The table below lists maximum zone-centre phonon frequency without LO shift and lattice parameter a for 6 crystals of space group P4/nmm that contain chlorine, all calculated with PET-OMAD-S in UPET.

```json
[
  {"crystal": "BaICl", "max. phonon at Γ, no LO shift (cm⁻¹)": 182.74, "a (Å)": 4.9295},
  {"crystal": "BaClF", "max. phonon at Γ, no LO shift (cm⁻¹)": 275.89, "a (Å)": 4.3525},
  {"crystal": "SrClF", "max. phonon at Γ, no LO shift (cm⁻¹)": 305.45, "a (Å)": 4.0852},
  {"crystal": "LaClO", "max. phonon at Γ, no LO shift (cm⁻¹)": 386.69, "a (Å)": 4.0795},
  {"crystal": "PbClF", "max. phonon at Γ, no LO shift (cm⁻¹)": 280.64, "a (Å)": 4.0707},
  {"crystal": "CaClF", "max. phonon at Γ, no LO shift (cm⁻¹)": 335.09, "a (Å)": 3.8448}
]
```

The largest lattice parameter a in the table belongs to BaICl at 4.9295 Å, and the smallest to CaClF at 3.8448 Å. Crystals with a larger lattice parameter a mostly have a lower maximum zone-centre phonon frequency without LO shift, though not in every case. Not every crystal follows the trend. For SrClF the lattice parameter a is 4.0852 Å, larger than the 4.0707 Å of PbClF, and still its maximum zone-centre phonon frequency without LO shift (305.45 cm⁻¹) is higher than that of PbClF (280.64 cm⁻¹).